### Crystals that contain silver: bulk modulus and formation energy

Here we collect calculated bulk modulus and formation energy for 18 crystals that contain silver. The calculations used PET-MAD-S 1.6 and were run in UPET 0.3.1.

| crystal | structure | bulk modulus (GPa) | formation energy (eV/atom) |
|---|---|---|---|
| Cs2ScAgCl6 | P4/mmm | 22 | -2.0523 |
| NaAgAu2F8 | I422 | 44 | -1.6081 |
| Li4AgBr5 | R-3m | 31 | -1.5803 |
| LiAgCl2 | R-3m | 39 | -1.3556 |
| Cs2TiAg2Se4 | P4_2/mcm | 24 | -1.1224 |
| La4Cu2AgHgSb8 | I-42m | 61 | -0.7750 |
| Sc2AgGeN4 | P-6m2 | 151 | -0.6900 |
| AlInAg2Te4 | I-4 | 43 | -0.4142 |
| CuAg3I4 | P-43m | 31 | -0.3871 |
| AgIrTe4 | P2_1/c | 62 | -0.1812 |
| AlCuAgIr | P3m1 | 147 | -0.1400 |
| Li2Al3Ag3 | Pmmn | 68 | -0.1312 |
| Ti4Cu3Ag | Amm2 | 124 | -0.1081 |
| Cu2AgPt | Pmm2 | 141 | -0.0079 |
| InAg2Au | P-3m1 | 83 | 0.0015 |
| Cu2AgSn | Heusler | 104 | 0.0855 |
| CuAg5Sb2 | Pmm2 | 88 | 0.0959 |
| CuAg2Sn3 | R-3c | 70 | 0.1056 |

Crystals with a higher bulk modulus mostly have a higher formation energy as well, though this is a tendency and not a strict rule. The trend does not hold for Sc2AgGeN4 and CuAg2Sn3. The bulk modulus is 151 GPa for Sc2AgGeN4 and 70 GPa for CuAg2Sn3, while the formation energy is -0.6900 eV/atom and 0.1056 eV/atom respectively, so the formation energy of Sc2AgGeN4 is lower. AlCuAgIr is a further exception. Its bulk modulus is higher than that of InAg2Au (147 GPa against 83 GPa), yet its formation energy is lower than that of InAg2Au (-0.1400 eV/atom against 0.0015 eV/atom). Of all the crystals listed, CuAg2Sn3 has the highest formation energy, at 0.1056 eV/atom. The lowest value belongs to Cs2ScAgCl6, at -2.0523 eV/atom. Averaged over the 8 crystals that contain copper, the formation energy is -0.1414 eV/atom. For the remaining crystals the mean is -0.9134 eV/atom.

Keep in mind that these calculations say nothing about whether each crystal can be made. Some of them are known only from calculations.